## Computed formation energy and density across crystals that contain tungsten

Below are the calculated formation energy and density of 8 crystals that contain tungsten. All values were obtained with PBE in Quantum ESPRESSO 7.5.

| crystal | structure | formation energy (eV/atom) | density (g/cm³) |
|---|---|---|---|
| Na2WO4 | spinel | -2.15 | 4.9 |
| TiWO5 | Pmm2 | -2.40 | 6.1 |
| RbSrLaWO6 | F-43m | -2.58 | 6.1 |
| Ti3WSi4 | Pm | -0.58 | 6.2 |
| VW4Si10 | I4/mmm | -0.36 | 8.8 |
| VW | R-3m | 0.30 | 12.8 |
| Nb2W3Mo | P3m1 | -0.07 | 13.9 |
| Ta5W3 | P2/m | -0.08 | 17.4 |

The density ranges from 4.9 g/cm³ for Na2WO4 to 17.4 g/cm³ for Ta5W3. In most cases, a higher formation energy goes with a higher density. The tendency does not hold for VW and Ta5W3. Although VW has the higher formation energy, 0.30 eV/atom compared with -0.08 eV/atom, its density of 12.8 g/cm³ is lower than the 17.4 g/cm³ of Ta5W3. Crystals that contain oxygen, 3 in number, average a density of 5.7 g/cm³. The rest average 11.8 g/cm³.